### Table of minimum optical phonon frequency, formation energy and volume per atom for crystals of space group Cmmm

The table below lists 8 crystals of space group Cmmm. For each crystal it gives the minimum optical phonon frequency, formation energy and volume per atom. All values were calculated with rev-vdW-DF2 in CP2K.

```
crystal,min. optical phonon at Γ (cm⁻¹),formation energy (eV/atom),volume per atom (Å³)
NbAl,161,-0.28,16.873
TaAl,165,-0.21,16.675
Rb2Ca2BrCl5,-48,-2.42,31.701
K2Ca2BrCl5,-58,-2.37,31.544
Cs2Ca2BrCl5,14,-2.48,32.399
AlW,28,0.04,15.331
AlMo,67,-0.10,15.332
TaW3,93,-0.06,16.341
```

Let us start with the formation energy. AlW has the highest formation energy in the table, at 0.04 eV/atom. Cs2Ca2BrCl5 has the lowest, at -2.48 eV/atom. A pattern appears when we sort by formation energy. As the formation energy becomes higher, the volume per atom mostly becomes smaller. Some crystals may break the pattern.

The trend has exceptions, and TaW3 and AlMo are one example. TaW3 has a higher formation energy than AlMo (-0.06 eV/atom versus -0.10 eV/atom). Still, the volume per atom of TaW3 is larger (16.341 Å³ versus 15.332 Å³). Some crystals contain calcium. There are 3 of them. On average, their formation energy is -2.42 eV/atom. For the others, the average is -0.12 eV/atom.

The table lists the phonon frequencies. By convention, an imaginary frequency is written as a negative number. Whenever one appears, the structure cannot be stable in this form.